# Calculated values: density of states near the Fermi level and work function of films that contain niobium

For 16 films that contain niobium, the density of states near the Fermi level and work function were computed with PBE using SIESTA 5.4.2, and the results are given in the table. Before these calculations, all structures had been relaxed using PBEsol.

```
crystal         crystal structure    film  DOS within 0.2 eV of the Fermi level (states/eV per atom)  work function (eV)
NbVS4(010)                   Cmmm   4.1 Å                                                      1.275                 5.4
NbW4(010)                    Fmmm   6.7 Å                                                      0.877                 4.4
TaNb(010)                    Cmmm  13.9 Å                                                      1.335                 4.2
NbSi2(0001)                P6_222   4.4 Å                                                      0.553                 4.1
Ta2NbC3(10-10)              P-3m1  10.9 Å                                                      0.401                 3.9
TaNbAl6(010)                 C2/m   3.8 Å                                                      0.986                 3.9
NbAl3(100)                 I4/mmm   3.8 Å                                                      0.959                 3.8
NbN(11-20)                WC type   7.3 Å                                                      0.559                 3.6
NbVCN(11-20)                 P3m1   8.7 Å                                                      0.687                 3.5
Nb3B2(100)                 P4/mbm   9.2 Å                                                      0.501                 3.5
TaNbC2(11-20)               P-6m2   7.6 Å                                                      0.381                 3.4
Hf2NbN3(001)                 Immm   4.7 Å                                                      0.701                 3.2
ZrNbCN(11-20)                P3m1   7.8 Å                                                      0.555                 3.0
Ti3Nb2N5(110)              I4/mmm   6.4 Å                                                      0.472                 2.7
NbCu(10-10)             NiAs type   3.4 Å                                                      2.243                 2.6
YNbPd(110)                   I4mm   4.6 Å                                                      1.100                 2.4
```

For the crystals listed, the work function varies without any clear dependence on the density of states near the Fermi level.